The following table gathers calculated values of the surface energy, minimum direct gap and mean nearest-neighbour distance for 9 films with (111) faces. All of them come from PBE calculations carried out in Quantum ESPRESSO.

| crystal | crystal structure | film | surface energy (J/m²) | minimum direct gap (eV) | mean nearest-neighbour distance (Å) |
|---|---|---|---|---|---|
| CaF2(111) | fluorite | 6.3 Å | 0.371 | 6.72 | 2.3623 |
| SrF2(111) | fluorite | 10.1 Å | 0.345 | 6.43 | 2.5118 |
| BaCl2(111) | fluorite | 4.3 Å | 0.181 | 5.13 | 3.2182 |
| PbF2(111) | fluorite | 10.4 Å | 0.213 | 4.33 | 2.5244 |
| Rb2TiCl6(111) | Fm-3m | 5.9 Å | 0.059 | 2.31 | 2.6011 |
| Rb2S(111) | antifluorite | 9.0 Å | 0.146 | 1.89 | 3.3921 |
| K2PtBr6(111) | Fm-3m | 6.1 Å | 0.048 | 1.60 | 2.7088 |
| Cu2O(111) | Pn-3m | 12.4 Å | 0.746 | 0.47 | 1.8588 |
| Ag2O(111) | Pn-3m | 11.1 Å | 0.479 | 0.35 | 2.0866 |

The surface energy spans a range from 0.048 J/m² for K2PtBr6(111) to 0.746 J/m² for Cu2O(111). On the whole, the surface energy is lower in crystals whose mean nearest-neighbour distance is larger, although not in every case. One exception is BaCl2(111): its mean nearest-neighbour distance of 3.2182 Å is larger than that of Rb2TiCl6(111) (2.6011 Å), but its surface energy, 0.181 J/m², is higher than the 0.059 J/m² of Rb2TiCl6(111).